A comparison of volume per atom and formation energy across crystals of space group R-3m

Here we consider 9 crystals of space group R-3m and report their volume per atom and formation energy, which were calculated at the MACE-MPA-0 level with MACE.

```
crystal,volume per atom (Å³),formation energy (eV/atom)
Zn6Sb3As,24.9,0.12
MoSn3S8,23.3,-0.40
TiTa,17.8,0.14
ZnNiSe2,17.6,-0.25
NiPd,13.4,0.06
Hf4NbN5,11.5,-1.67
ZrHfO4,11.2,-3.55
Zr2Hf2TiO10,10.8,-3.42
Ti3AlN4,9.3,-1.60
```

- Crystals with a higher formation energy tend to have a larger volume per atom as well.
- Not every pair follows this pattern. Although NiPd has a higher formation energy than MoSn3S8, 0.06 eV/atom versus −0.40 eV/atom, its volume per atom of 13.4 Å³ is smaller than that of MoSn3S8, which is 23.3 Å³.
- Likewise, Ti3AlN4 has a higher formation energy than ZrHfO4 (−1.60 eV/atom and −3.55 eV/atom, respectively), but the volume per atom of Ti3AlN4 is smaller: 9.3 Å³, compared with 11.2 Å³ for ZrHfO4.
- The formation energy ranges from −3.55 eV/atom for ZrHfO4 to 0.14 eV/atom for TiTa.